The minimum direct gap and effective hole mass of crystals of four elements, as calculated

The table below gives the minimum direct gap and effective hole mass of 8 crystals of four elements, as calculated with rVV10 in VASP. All structures used here had first been relaxed with r2SCAN. No calculation was needed for the mean atomic mass, since it follows from the formula.

```
crystal     structure  minimum direct gap (eV)  hole mass (mₑ)  mean atomic mass (u)
LuScAl2O6      P2_1/c                     3.01           1.242                    37
CaTi2PbO6        P4mm                     2.82           0.780                    44
LuScAl2S6      P2_1/c                     1.14           0.622                    47
Mg2ZnCdSe4         Cm                     1.22           0.286                    68
LuScAl2Se6     P2_1/c                     0.65           0.336                    75
Na2AgSbBr6      Fm-3m                     1.90           0.316                    76
K2AgSbBr6       Fm-3m                     1.90           0.330                    79
Mg2ZnCdTe4         Cm                     1.12           0.236                    92
```

The mean atomic mass and the effective hole mass broadly run in opposite directions: the crystals with a higher mean atomic mass mostly have a smaller effective hole mass. This does not hold for K2AgSbBr6 and Mg2ZnCdSe4. The mean atomic mass of K2AgSbBr6 is higher (79 u against 68 u), but its effective hole mass is larger, at 0.330 mₑ against 0.286 mₑ. The largest effective hole mass in the table is found for LuScAl2O6 (1.242 mₑ), and the smallest for Mg2ZnCdTe4 (0.236 mₑ). For the 3 crystals that contain lutetium, the mean effective hole mass is 0.733 mₑ. For the remaining ones, it is 0.390 mₑ. When one element is exchanged for heavier members of the same group, as in LuScAl2O6 1.242 mₑ, LuScAl2S6 0.622 mₑ, LuScAl2Se6 0.336 mₑ, the effective hole mass falls at each step.

These results say nothing about whether each crystal can be made, and some of the crystals exist only on paper.